## Mercury-doped crystals: substitution energy, distance to the site's neighbours and change in volume per atom

Calculated values of substitution energy, distance to the site's neighbours and change in volume per atom for 9 mercury-doped crystals are collected in the table. The calculations used PET-OMAD-S in UPET 0.3.1.

| crystal | crystal structure | defect | substitution energy (eV) | mean distance to neighbours (Å) | change in volume (%) |
|---|---|---|---|---|---|
| AlIn4Sb4As | R3m | Hg-doped, cell of 30 atoms | 0.69 | 2.759 | -0.3 |
| In2Pt | antifluorite | Hg-doped, cell of 24 atoms | 0.68 | 2.806 | 0.0 |
| ZrAl3 | I4/mmm | Hg-doped, cell of 36 atoms | 0.58 | 2.944 | 0.7 |
| InNi | P6/mmm | Hg-doped, cell of 36 atoms | 0.60 | 2.614 | 0.0 |
| CuH | wurtzite | Hg-doped, cell of 36 atoms | 0.97 | 2.165 | 2.7 |
| Mg3Au | P6_3/mmc | Hg-doped, cell of 32 atoms | 0.80 | 2.961 | 0.9 |
| In2Au | antifluorite | Hg-doped, cell of 24 atoms | 0.33 | 2.877 | -0.1 |
| AlNi | R-3m | Hg-doped, cell of 32 atoms | 1.38 | 2.669 | 1.6 |
| AlGa5As6 | P3m1 | Hg-doped, cell of 36 atoms | 1.26 | 2.591 | 1.1 |

- On the whole, the crystals with a higher substitution energy are also those with a larger change in volume per atom, with some exceptions.
- Against the trend, the change in volume per atom of Hg-doped AlIn4Sb4As (-0.3 %) is smaller than that of Hg-doped ZrAl3 (0.7 %), even though the substitution energy of Hg-doped AlIn4Sb4As is higher, 0.69 eV against 0.58 eV.
- Of the crystals in the table, Hg-doped AlNi has the highest substitution energy, 1.38 eV, and Hg-doped In2Au the lowest substitution energy, 0.33 eV.
- A mean substitution energy of 0.57 eV belongs to the 4 crystals that contain indium. For the remaining crystals it is 1.00 eV.

Defect energies are given for neutral defects, with atoms exchanged with the pure elements.